Table of effective hole mass and band gap for crystals that contain hafnium

Calculations with GLLB-SC in GPAW 26.7.0 gave the effective hole mass and band gap listed here for 15 crystals that contain hafnium. All structures had first been relaxed with PBE.

```
crystal                hole mass (mₑ)  band gap (eV)
NaScHf2O6 (I-42m)                 1.5           6.01
HfSi5N8 (I-4)                     1.9           5.42
Hf3SnO8 (Cmmm)                    2.2           5.38
HfSiGe2N4O2 (P1)                  4.2           4.85
HfSnO4 (P-42_1m)                  1.5           4.74
Zr2HfGeO8 (Imm2)                  2.4           4.63
Hf2N2O (Cc)                       1.4           4.41
Hf2SnN4 (Imma)                    0.7           2.97
HfTl2As2S6 (P-3)                  0.6           2.82
ZrHfS4 (P-4m2)                    0.5           1.93
Hf3SnC4 (P-43m)                   1.2           1.60
HfPtGe (half-Heusler)             0.3           1.37
ZrHfTi2S8 (P2)                    0.3           1.25
HfTiS4 (P2_12_12)                 0.3           1.19
ZrHfSe4 (P-4m2)                   0.4           1.04
```

For the crystals that contain oxygen, 6 in all, the mean effective hole mass came to 2.2 mₑ. The others averaged 0.7 mₑ. As a tendency, crystals with a larger effective hole mass also showed a larger band gap. This did not hold for Zr2HfGeO8 and NaScHf2O6. Zr2HfGeO8 had a larger effective hole mass (2.4 mₑ, against 1.5 mₑ for NaScHf2O6), and yet its band gap was smaller: 4.63 eV against 6.01 eV.

These calculations did not show whether all of these crystals can be made, and some exist only on paper.